**Calculated mean nearest-neighbour distance, Grüneisen parameter, c-axis thermal expansion coefficient at 300 K and transverse speed of sound for crystals that contain boron**

This report covers 8 crystals that contain boron. Their mean nearest-neighbour distance, Grüneisen parameter, c-axis thermal expansion coefficient at 300 K and transverse speed of sound were obtained from PBEsol calculations carried out with VASP 6.6.1.

| crystal | mean nearest-neighbour distance (Å) | Grüneisen parameter at 300 K | c-axis thermal expansion coefficient at 300 K (×10⁻⁶/K) | transverse speed of sound (km/s) |
|---|---|---|---|---|
| InBSbN (R3m) | 1.8873 | 1.1 | 8.2 | 2.72 |
| OsB2 (P6_3/mmc) | 1.9737 | 1.3 | 4.3 | 3.85 |
| Ga2BP3 (P3m1) | 2.1557 | 0.7 | 3.2 | 4.08 |
| GaBP2 (R3m) | 2.0682 | 0.8 | 3.7 | 4.62 |
| GaBP2 (P-4m2) | 2.1031 | 0.7 | 4.8 | 4.69 |
| AlBP2 (R3m) | 2.0763 | 0.7 | 1.8 | 5.24 |
| AlBP2 (P-4m2) | 2.1105 | 0.6 | 3.3 | 5.32 |
| AlB2N3 (P3m1) | 1.5923 | 1.0 | 1.3 | 7.48 |

There is a tendency in the table: a higher transverse speed of sound mostly comes with a smaller c-axis thermal expansion coefficient at 300 K. The tendency does not hold for GaBP2 (P-4m2) and Ga2BP3. The transverse speed of sound of GaBP2 (P-4m2) is higher, 4.69 km/s compared with 4.08 km/s, but its c-axis thermal expansion coefficient at 300 K, 4.8 ×10⁻⁶/K, is larger than that of Ga2BP3, 3.2 ×10⁻⁶/K. The transverse speed of sound spans the range from 2.72 km/s for InBSbN to 7.48 km/s for AlB2N3.